I computed minimum optical phonon frequency, density and maximum zone-centre phonon frequency without LO shift for 15 crystals of space group R-3m that contain fluorine with PET-MAD-S 1.6, using UPET. The results are in the table.

```
crystal     min. optical phonon at Γ (cm⁻¹)  density (g/cm³)  max. phonon at Γ, no LO shift (cm⁻¹)
AlGaAu6F12                          -101.36              8.9                                   611
Ag2BrF                                63.11              7.0                                   168
NaTlF4                               103.81              6.3                                   463
AlGaAg6F12                          -132.51              5.8                                   664
Li4AuF5                               11.72              5.7                                   593
SrCdF4                                85.31              5.3                                   339
NaAgF2                                82.33              5.3                                   327
NaInF4                               117.13              4.7                                   490
Sr2NF                                109.04              4.5                                   428
BaSrI2F2                              11.34              4.5                                   219
Cs2BrF                                49.88              4.2                                   155
Cs2HF                                 45.63              4.1                                   624
Li4CuF5                              -68.32              3.6                                   616
RbClF2                                95.31              3.5                                   464
K4AsF                                -97.13              2.3                                   349
```

The density ranges from 2.3 g/cm³ for K4AsF to 8.9 g/cm³ for AlGaAu6F12. I find no clear relation between the maximum zone-centre phonon frequency without LO shift and the density in this table. Compare NaTlF4 and RbClF2: maximum zone-centre phonon frequency without LO shift 463 cm⁻¹ and 464 cm⁻¹, nearly equal. Density 6.3 g/cm³ and 3.5 g/cm³, clearly apart. Where the table shows a frequency below zero, the mode is imaginary. So the structure, in this form, is not stable. I cannot tell from these calculations whether every crystal here can be made. Some of them exist only on paper.